The table lists the change in volume per atom, distance to the site's neighbours, maximum gap near the Fermi level and maximum atomic spin moment of 8 point defects in crystals that contain oxygen, calculated with HSE06 in the unnamed code.

| crystal | crystal structure | defect | change in volume (%) | mean distance to neighbours (Å) | max. gap near the Fermi level (eV) | max. spin moment of an atom (μB) |
|---|---|---|---|---|---|---|
| ZrSiO4 | I4_1/amd | Ga-doped, cell of 36 atoms | 1.99 | 1.7924 | 5.970 | 0.124 |
| ZrO2 | Pca2_1 | Sb-doped, cell of 48 atoms | 0.66 | 2.2111 | 2.411 | 0.201 |
| SnO2 | P4_2/mnm | Ru-doped, cell of 24 atoms | -1.58 | 1.9974 | 2.440 | 1.366 |
| LaGaO3 | R-3c | 16.7% P | 27.40 | 2.5375 | 1.009 | 0.503 |
| CaTiGeO5 | C2/c | Bi-doped, cell of 32 atoms | 2.72 | 2.0724 | 1.502 | 0.310 |
| Sr2GeO4 | Ama2 | La-doped, cell of 28 atoms | 0.03 | 2.2708 | 2.889 | 0.167 |
| LaVO4 | I4_1/amd | Ti-doped, cell of 36 atoms | 0.82 | 1.8032 | 4.130 | 0.196 |
| HfO2 | P4_2/nmc | 6.25% Fe | 1.07 | 1.7964 | 2.136 | 3.384 |

Crystals with a larger maximum gap near the Fermi level tend to have a smaller maximum atomic spin moment, though not without exception. Ru-doped SnO2 is an exception to this: its maximum gap near the Fermi level is larger than that of Bi-doped CaTiGeO5 (2.440 eV against 1.502 eV), yet its maximum atomic spin moment is larger (1.366 μB against 0.310 μB).

Likewise, HfO2 with 6.25% Fe has a larger maximum gap near the Fermi level than LaGaO3 with 16.7% P (2.136 eV and 1.009 eV), while its maximum atomic spin moment of 3.384 μB is larger than the 0.503 μB found for LaGaO3 with 16.7% P. Across the table, HfO2 with 6.25% Fe is at the top end of the maximum atomic spin moment range with 3.384 μB, and Ga-doped ZrSiO4 is at the bottom end with 0.124 μB.